We calculated the band gaps of 8 crystals of space group P4/mmm that contain fluorine with PBE+D3(BJ), using GPAW. The results are shown in the table below. The mean atomic mass is not a calculated result. It follows directly from the formula.

| crystal | band gap (eV) | mean atomic mass (u) |
|---|---|---|
| HgPbF6 | 0.000 | 65.22 |
| Na4SrSe2F2 | 1.390 | 41.72 |
| Na4SrS2F2 | 1.779 | 31.30 |
| MnPbF6 | 0.000 | 47.02 |
| Rb5PF2 | 0.000 | 62.04 |
| K4SrSe2F2 | 1.215 | 48.88 |
| Na4SrTe2F2 | 0.671 | 52.53 |
| Na2ClF | 5.385 | 25.11 |

Now compare mean atomic mass and band gap. Crystals with a higher mean atomic mass mostly have a smaller band gap. This is a tendency, not a strict rule. The trend does not hold for every pair. Compare Na4SrTe2F2 with MnPbF6. The mean atomic mass of Na4SrTe2F2 is 52.53 u, that of MnPbF6 is 47.02 u. But the band gap of Na4SrTe2F2 is larger, at 0.671 eV against 0.000 eV. In this table, 4 crystals contain sodium. Their mean band gap is 2.306 eV. The remaining crystals average 0.304 eV.